## Crystals that contain aluminium, with calculated Young's modulus, bulk modulus and volume per atom

Using UPET and PET-OMat-S, the Young's modulus, bulk modulus and volume per atom were calculated for 8 crystals that contain aluminium. The results are tabulated below. Of the quantities listed, the mean atomic mass is the one determined by the formula and not by the calculations.

| crystal | structure | Young's modulus (GPa) | mean atomic mass (u) | bulk modulus (GPa) | volume per atom (Å³) |
|---|---|---|---|---|---|
| VMnAl2B2 | Amm2 | 313.2 | 30.2 | 161.04 | 10.57 |
| Al7CuRu8 | I4/mmm | 249.5 | 66.3 | 196.87 | 13.47 |
| MnAlCo2 | P4_2/mmc | 245.2 | 49.9 | 191.13 | 11.54 |
| Al2FeRuO6 | R3 | 229.9 | 30.7 | 179.85 | 9.87 |
| HfTaAl4Co6 | Pmm2 | 176.0 | 68.4 | 166.32 | 12.93 |
| AlGaIn4As2P4 | C222 | 83.4 | 69.1 | 60.44 | 25.39 |
| Al2Cu3Ag | P3m1 | 53.5 | 58.7 | 110.38 | 14.09 |
| Al6Sn | C2/m | 37.6 | 40.1 | 61.25 | 18.60 |

In general, the Young's modulus rises with the bulk modulus, though not in every case. One departure concerns MnAlCo2 and VMnAl2B2. The bulk modulus is 191.13 GPa for MnAlCo2 and 161.04 GPa for VMnAl2B2, while the Young's modulus is 245.2 GPa and 313.2 GPa respectively, so the Young's modulus of MnAlCo2 is lower despite the higher bulk modulus. Of all entries, Al7CuRu8 shows the highest bulk modulus (196.87 GPa). At the other end stands AlGaIn4As2P4, with 60.44 GPa.